## The minimum direct gap and volume per atom of crystals with the half-Heusler structure that contain antimony as calculated

The table below lists the minimum direct gap and volume per atom of 8 crystals with the half-Heusler structure that contain antimony, as I calculated them with PBEsol in ABINIT. The mean atomic mass in the table is not a calculated result. It follows from the formula.

| crystal | minimum direct gap (eV) | volume per atom (Å³) | mean atomic mass (u) |
|---|---|---|---|
| TiCoSb | 1.802 | 16.4 | 76.19 |
| ZrCoSb | 1.772 | 18.2 | 90.64 |
| ScNiSb | 1.300 | 18.3 | 75.14 |
| YNiSb | 1.270 | 20.6 | 89.79 |
| LuNiSb | 1.244 | 19.6 | 118.47 |
| NbFeSb | 1.203 | 17.0 | 90.17 |
| ScPdSb | 1.185 | 20.8 | 91.05 |
| ScPtSb | 0.886 | 20.9 | 120.60 |

No crystal here has a volume per atom above that of ScPtSb (20.9 Å³) or below that of TiCoSb (16.4 Å³). I find that a larger volume per atom usually goes with a smaller minimum direct gap here. The tendency does not hold for ScNiSb and NbFeSb. The volume per atom of ScNiSb is larger (18.3 Å³ against 17.0 Å³), but its minimum direct gap (1.300 eV) is larger than that of NbFeSb (1.203 eV). I would point to ZrCoSb and ScNiSb, whose volume per atom is 18.2 Å³ and 18.3 Å³, nearly the same, while the minimum direct gap is 1.772 eV for ZrCoSb and 1.300 eV for ScNiSb.